Calculated band gap and lattice parameter a of crystals of space group P6_3/mmc

The table lists the band gap and lattice parameter a of 6 crystals of space group P6_3/mmc. All values were calculated with RPBE+D3 in GPAW.

| crystal | band gap (eV) | a (Å) |
|---|---|---|
| Li3N | 1.3 | 3.52 |
| GaSe | 0.8 | 3.83 |
| Li3P | 0.7 | 4.18 |
| Li3As | 0.6 | 4.32 |
| Li3Sb | 0.5 | 4.64 |
| Li3Bi | 0.4 | 4.75 |

Each step up in band gap is a step down in lattice parameter a. This holds for every crystal in the table.